Calculated change in volume per atom, distance to the site's neighbours and substitution energy of lead-doped crystals

This table contains 13 lead-doped crystals. Their change in volume per atom, distance to the site's neighbours and substitution energy were computed in GPAW with r2SCAN.

\begin{tabular}{lrrrrr}
\hline
crystal & crystal structure & defect & change in volume (\%) & mean distance to neighbours (Å) & substitution energy (eV) \\
\hline
Ta2Al5Ag & P4/mmm & Pb-doped, cell of 32 atoms & 1.1 & 2.903 & -0.5 \\
CsAl3 & I-4m2 & Pb-doped, cell of 24 atoms & 1.8 & 2.808 & 0.0 \\
GaInTe2 & I4/mcm & Pb-doped, cell of 32 atoms & -0.2 & 3.551 & 0.2 \\
Ga2InBi2Sb & P3m1 & Pb-doped, cell of 24 atoms & 3.2 & 3.001 & 0.6 \\
Ba4Bi3 & I-43d & Pb-doped, cell of 28 atoms & 0.2 & 3.819 & 1.2 \\
AlGaSbAs & R3m & Pb-doped, cell of 28 atoms & 2.9 & 2.855 & 1.5 \\
PdIrGe & P4/nmm & Pb-doped, cell of 24 atoms & 2.5 & 2.689 & 1.5 \\
Al4GaSb2As3 & Imm2 & Pb-doped, cell of 30 atoms & 2.7 & 2.824 & 1.8 \\
AlGaInAs3 & Pm & Pb-doped, cell of 24 atoms & 3.6 & 2.758 & 1.9 \\
AlGa2As3 & P3m1 & Pb-doped, cell of 24 atoms & 3.9 & 2.722 & 2.0 \\
GaAlAs2 & P3m1 & Pb-doped, cell of 48 atoms & 1.8 & 2.716 & 2.3 \\
ScCuTeS & Pmm2 & Pb-doped, cell of 32 atoms & 4.0 & 2.696 & 4.2 \\
BN & zinc blende & Pb-doped, cell of 54 atoms & 6.7 & 1.989 & 16.7 \\
\hline
\end{tabular}

Where the substitution energy is higher, the distance to the site's neighbours is mostly smaller. Against the trend, a higher substitution energy is found for Pb-doped Ba4Bi3 than for Pb-doped Ta2Al5Ag (1.2 eV and −0.5 eV), whereas the distance to the site's neighbours of Pb-doped Ba4Bi3 is larger: 3.819 Å, compared with 2.903 Å. Of all entries, Pb-doped BN has the highest substitution energy, at 16.7 eV, while Pb-doped Ta2Al5Ag has the lowest, at −0.5 eV. All defects are neutral. Their energies are given for atoms exchanged with the pure elements.